The table lists the maximum atomic spin moments of 7 crystals that contain oxygen, calculated with HSE06 in the unnamed code. The structures used here are those relaxed with PBE. Unlike the other columns, the mean atomic mass is fixed by the chemical formula.

```
crystal     structure  mean atomic mass (u)  max. spin moment of an atom (μB)
BaHfTi2O6         R32                    51                             0.649
CoNiO3            R3c                    33                             1.193
BaSrRuSnO6        I-4                    54                             1.209
TiVW2O8          Immm                    50                             1.508
ZnCoO2             Cm                    39                             2.489
MgCoO2         Pmn2_1                    29                             2.518
Mg2CoGeO4         R3m                    31                             2.629
```

Highest value of maximum atomic spin moment: Mg2CoGeO4, 2.629 μB. Lowest value: BaHfTi2O6, 0.649 μB. A larger maximum atomic spin moment generally goes with a lower mean atomic mass. Compare TiVW2O8 with CoNiO3: the maximum atomic spin moment is 1.508 μB and 1.193 μB, so TiVW2O8 has the larger maximum atomic spin moment. The mean atomic mass of TiVW2O8 (50 u) is nevertheless higher than that of CoNiO3 (33 u). For CoNiO3, the maximum atomic spin moment is 1.193 μB and the mean atomic mass is 33 u. For BaSrRuSnO6, these are 1.209 μB and 54 u. The maximum atomic spin moment is nearly the same, the mean atomic mass clearly is not. For the 4 crystals that contain cobalt, the maximum atomic spin moment averages 2.207 μB, compared with 1.122 μB for all others.